**Computed change in volume per atom and distance to the site's neighbours of copper-doped crystals that contain nitrogen**

This table holds calculated values, not measured ones: the change in volume per atom and distance to the site's neighbours of 6 copper-doped crystals that contain nitrogen, obtained with HSE06 in the unnamed plane-wave code.

<table>
<tr><th>crystal</th><th>crystal structure</th><th>defect</th><th>change in volume (%)</th><th>mean distance to neighbours (Å)</th></tr>
<tr><td>Si2N2O</td><td>Cmc2_1</td><td>Cu-doped, cell of 40 atoms</td><td>1.3</td><td>1.8588</td></tr>
<tr><td>Ge3N4</td><td>P6_3/m</td><td>Cu-doped, cell of 42 atoms</td><td>0.7</td><td>1.8905</td></tr>
<tr><td>Ba2ZnAsN</td><td>P2_1/m</td><td>Cu-doped, cell of 40 atoms</td><td>-0.3</td><td>1.9045</td></tr>
<tr><td>MoN</td><td>P6_3mc</td><td>Cu-doped, cell of 32 atoms</td><td>0.0</td><td>2.2090</td></tr>
<tr><td>NbN</td><td>WC type</td><td>Cu-doped, cell of 36 atoms</td><td>-0.5</td><td>2.3141</td></tr>
<tr><td>HfN</td><td>rock salt</td><td>Cu-doped, cell of 54 atoms</td><td>-0.1</td><td>2.3303</td></tr>
</table>

Of all the crystals here, Cu-doped HfN has the largest distance to the site's neighbours (2.3303 Å), while Cu-doped Si2N2O has the smallest (1.8588 Å). As a tendency, the distance to the site's neighbours falls as the change in volume per atom rises in this table. Compare Cu-doped MoN with Cu-doped Ba2ZnAsN. Although Cu-doped MoN has the larger change in volume per atom, 0.0 % against -0.3 %, its distance to the site's neighbours of 2.2090 Å is larger than that of Cu-doped Ba2ZnAsN, 1.9045 Å.